## Volume per atom and transverse speed of sound of crystals of space group Cm

The volume per atom and transverse speed of sound given here for 15 crystals of space group Cm are results of MACE-MPA-0 calculations run in MACE 0.3.16.

| crystal | volume per atom (Å³) | transverse speed of sound (km/s) |
|---|---|---|
| WSiGe | 14.391 | 3.8 |
| GeSn2Pb3 | 36.707 | 1.1 |
| Si10GeC | 18.871 | 4.0 |
| Ta3Nb2N5 | 10.906 | 3.8 |
| Al4In2As3N3 | 17.798 | 2.7 |
| Al3GaIn2N6 | 12.405 | 4.1 |
| ScGa5N6 | 12.075 | 3.9 |
| Zn5CuO6 | 12.353 | 2.5 |
| AlGa3SbAs3 | 24.966 | 2.4 |
| Ta3Nb4VC5N3 | 11.207 | 3.0 |
| Al3In2As4N | 22.585 | 2.5 |
| BiSb3Te4Se2 | 33.474 | 1.3 |
| Zn4Cd2Te3S3 | 26.678 | 1.9 |
| MgTiSe3 | 22.964 | 2.0 |
| MnHgS2 | 24.709 | 1.5 |

A higher transverse speed of sound mostly goes with a smaller volume per atom in this table. Si10GeC has a higher transverse speed of sound than Zn5CuO6, 4.0 km/s against 2.5 km/s. Its volume per atom is nevertheless larger, 18.871 Å³ against 12.353 Å³.